### Computed values of surface energy, electron affinity and band gap for films that contain scandium

The surface energy, electron affinity and band gap of 8 films that contain scandium were obtained from PBEsol calculations run in the unnamed code, and the results are tabulated here.

| crystal | crystal structure | film | surface energy (J/m²) | electron affinity (eV) | band gap (eV) |
|---|---|---|---|---|---|
| YSc2InN4(100) | I-4m2 | 4.6 Å | 1.00 | 2.63 | 0.975 |
| CuScO2(11-20) | P6_3/mmc | 4.8 Å | 1.20 | 2.13 | 2.026 |
| ScP(11-20) | P6_3/mmc | 3.7 Å | 1.26 | 4.39 | 0.953 |
| Sc6TeO12(11-20) | R-3 | 9.2 Å | 1.33 | 2.07 | 3.217 |
| MgSc2GeO6(010) | P2_1/c | 10.6 Å | 1.50 | 3.30 | 3.106 |
| YScInN3(11-20) | P3m1 | 8.3 Å | 2.21 | 2.81 | 0.798 |
| Sc2AlInN4(11-20) | R-3m | 6.3 Å | 2.22 | 3.49 | 0.708 |
| Sc2GaInN4(010) | P2_1/m | 7.9 Å | 2.22 | 3.35 | 0.704 |

Crystals with a larger electron affinity mostly had a smaller band gap. One counterexample was ScP(11-20), whose electron affinity of 4.39 eV was larger than that of Sc2GaInN4(010), at 3.35 eV. Its band gap, 0.953 eV, was nevertheless larger than the 0.704 eV found for Sc2GaInN4(010). For MgSc2GeO6(010) the electron affinity was 3.30 eV and the band gap 3.106 eV. For Sc2GaInN4(010) the electron affinity was almost the same, 3.35 eV, while the band gap was clearly different, 0.704 eV. Averaged over the 3 crystals that contain oxygen, the electron affinity was 2.50 eV. For the rest it was 3.33 eV.